## Computed birefringence and volume per atom of crystals that contain germanium

We run VASP with PBE on 6 crystals that contain germanium and report their calculated birefringence and volume per atom in the table. These results leave open whether all of the crystals can be made. Several exist only on paper.

<table>
<tr><th>crystal</th><th>structure</th><th>birefringence, extraordinary less ordinary index</th><th>volume per atom (Å³)</th></tr>
<tr><td>KNaGeF6</td><td>F-43m</td><td>0.000</td><td>15.820</td></tr>
<tr><td>ZrTiGe2O6</td><td>P4mm</td><td>−0.069</td><td>13.855</td></tr>
<tr><td>SiGe3C4</td><td>P-43m</td><td>0.000</td><td>11.755</td></tr>
<tr><td>Si3Ge3N8</td><td>P-6</td><td>0.018</td><td>11.598</td></tr>
<tr><td>Hf3GeO8</td><td>P-43m</td><td>0.000</td><td>10.799</td></tr>
<tr><td>Mg2GeSnO6</td><td>R3</td><td>0.019</td><td>10.693</td></tr>
</table>

Where the volume per atom is larger, the birefringence is usually lower. KNaGeF6 and ZrTiGe2O6 run against this tendency: KNaGeF6 has the larger volume per atom of the two (15.820 Å³ against 13.855 Å³), yet its birefringence, 0.000, is higher than that of ZrTiGe2O6, -0.069. Of all entries, Mg2GeSnO6 has the highest birefringence, at 0.019, and ZrTiGe2O6 has the lowest, at -0.069.